This table gives calculated values, not measured ones: the formation energy, maximum atomic spin moment and volume per atom of 13 crystals that contain molybdenum, obtained with PBE in VASP. We take the mean atomic mass from the formula, not from the calculations.

```
crystal,structure,formation energy (eV/atom),max. spin moment of an atom (μB),volume per atom (Å³),mean atomic mass (u)
Mn2Mo4B,Fd-3m,-0.009,1.6,13.40,72.1
V2Co13Mo11,R-3m,-0.043,1.1,12.79,74.0
NiMo4P,P4/mcc,-0.191,0.2,14.11,78.9
CoMo,CsCl type,0.264,1.5,13.50,77.4
V2Mo3SiGe2,Ibam,-0.309,0.0,14.48,70.4
Fe3Mo3B,Fd-3m,-0.041,1.0,12.27,66.6
YFe10Mo2,Immm,-0.011,2.5,13.25,64.6
TiAl4Mo,F222,-0.180,0.5,16.01,42.0
VMn6Ni3Mo2,R-3m,0.058,1.4,12.00,62.4
LuFe10Mo2,Immm,-0.023,2.5,13.08,71.2
FeMoP,Pnma,-0.613,0.0,12.11,60.9
Hf9MnCr3Mo,P6_3/mmc,-0.005,0.5,18.63,136.7
Zr3Mn6Mo4B,P6_3/mmc,0.168,2.6,15.63,71.3
```

The table shows a tendency for the maximum atomic spin moment to increase along with the formation energy. Counter to this tendency, the maximum atomic spin moment of VMn6Ni3Mo2 (1.4 μB) is smaller than that of LuFe10Mo2 (2.5 μB), even though the formation energy of VMn6Ni3Mo2 is higher (0.058 eV/atom vs -0.023 eV/atom).